The following values are calculated, not measured: density of states near the Fermi level and maximum shift of a host atom for 7 point defects in crystals that contain silicon, obtained with PBEsol in Quantum ESPRESSO.

| crystal | crystal structure | defect | DOS within 0.4 eV of the Fermi level (states/eV per atom) | max. shift of a host atom (Å) |
|---|---|---|---|---|
| Si2GeC | Pmm2 | Ge interstitial, cell of 33 atoms | 0.161 | 2.8 |
| Si5Ge3C2 | R3m | C vacancy (site 2 of 2), cell of 29 atoms | 0.223 | 1.4 |
| HfSi | Pnma | Si interstitial, cell of 33 atoms | 0.340 | 0.3 |
| HfSi2 | Cmcm | Hf vacancy, cell of 29 atoms | 0.225 | 0.2 |
| TiSi | Pnma | Si vacancy, cell of 31 atoms | 0.551 | 0.1 |
| Cr6InSi | Pm-3 | Si-on-In antisite, cell of 32 atoms | 0.759 | 0.1 |
| MoSiGe | I4mm | Si-on-Mo antisite, cell of 27 atoms | 0.295 | 0.1 |

The C vacancy in Si5Ge3C2 and the Hf vacancy in HfSi2 have nearly the same density of states near the Fermi level (0.223 states/eV per atom and 0.225 states/eV per atom), but clearly different maximum shifts of a host atom (1.4 Å and 0.2 Å). On the whole, the maximum shift of a host atom runs against the density of states near the Fermi level: where the density of states near the Fermi level is higher, the maximum shift of a host atom is usually smaller.

An exception is the Si interstitial in HfSi: its density of states near the Fermi level (0.340 states/eV per atom) is higher than that of the Hf vacancy in HfSi2 (0.225 states/eV per atom), yet its maximum shift of a host atom (0.3 Å) is larger than that of the Hf vacancy in HfSi2 (0.2 Å). The 3 crystals that contain germanium have a mean maximum shift of a host atom of 1.4 Å, against 0.2 Å for the others.